## Calculated mean nearest-neighbour distance, density and band gap for crystals of space group R-3m

Table lists 9 crystals of space group R-3m with mean nearest-neighbour distance, density and band gap, calculated with MS2 in GPAW. Mean atomic mass: taken from the formula, not computed.

\begin{tabular}{lrrrr}
\hline
crystal & mean nearest-neighbour distance (Å) & density (g/cm³) & band gap (eV) & mean atomic mass (u) \\
\hline
CsGa7 & 2.7231 & 5.608 & 0.0 & 77.62 \\
Ge2TeSe & 2.8355 & 6.223 & 0.2 & 87.96 \\
BP & 1.8636 & 2.981 & 1.3 & 20.89 \\
LiRhO2 & 2.0994 & 6.172 & 2.1 & 35.46 \\
Tl2BrCl & 3.2298 & 6.309 & 2.3 & 131.03 \\
NaLaSe2 & 3.0260 & 4.709 & 2.4 & 79.96 \\
KLaSe2 & 3.1054 & 4.344 & 2.5 & 83.99 \\
RbLaSe2 & 3.1457 & 4.661 & 2.5 & 95.58 \\
LiGaO2 & 2.0487 & 5.022 & 4.2 & 27.17 \\
\hline
\end{tabular}

Crystals with a higher mean atomic mass mostly have a larger mean nearest-neighbour distance as well. Counterexample: mean atomic mass of Ge2TeSe is higher than that of NaLaSe2 (87.96 u, 79.96 u), yet the mean nearest-neighbour distance of Ge2TeSe is smaller (2.8355 Å, 3.0260 Å). Range of mean nearest-neighbour distance: from 1.8636 Å for BP to 3.2298 Å for Tl2BrCl.